## Calculated mean nearest-neighbour distance, electron affinity and band gap of single layers that contain sulfur

The table below covers 12 single layers that contain sulfur. For each one it gives the mean nearest-neighbour distance, electron affinity and band gap as I computed them with HSE06+D3 in VASP.

| crystal | mean nearest-neighbour distance (Å) | electron affinity (eV) | band gap (eV) |
|---|---|---|---|
| InSbS | 2.615 | 3.222 | 2.571 |
| SnS2 | 2.559 | 4.859 | 2.542 |
| Hf2TiSe4S2 | 2.547 | 5.096 | 0.954 |
| ZrHf4S10 | 2.536 | 4.964 | 2.050 |
| InS | 2.518 | 4.231 | 2.628 |
| WMoS4 | 2.387 | 3.898 | 2.321 |
| PdPt3S8 | 2.369 | 4.919 | 2.033 |
| ZrS3 | 2.322 | 4.561 | 2.033 |
| SiS2 | 2.290 | 4.716 | 2.311 |
| SbS2 | 2.280 | 3.085 | 2.141 |
| V2Pd3S8 | 2.159 | 4.791 | 2.782 |
| SiS | 2.144 | 4.437 | 1.076 |

For these entries the mean nearest-neighbour distance and the electron affinity look unrelated, at least without a clear trend one way or the other. With a mean nearest-neighbour distance of 2.387 Å for WMoS4 and 2.369 Å for PdPt3S8, the two are close, yet the electron affinity comes out at 3.898 eV and 4.919 eV.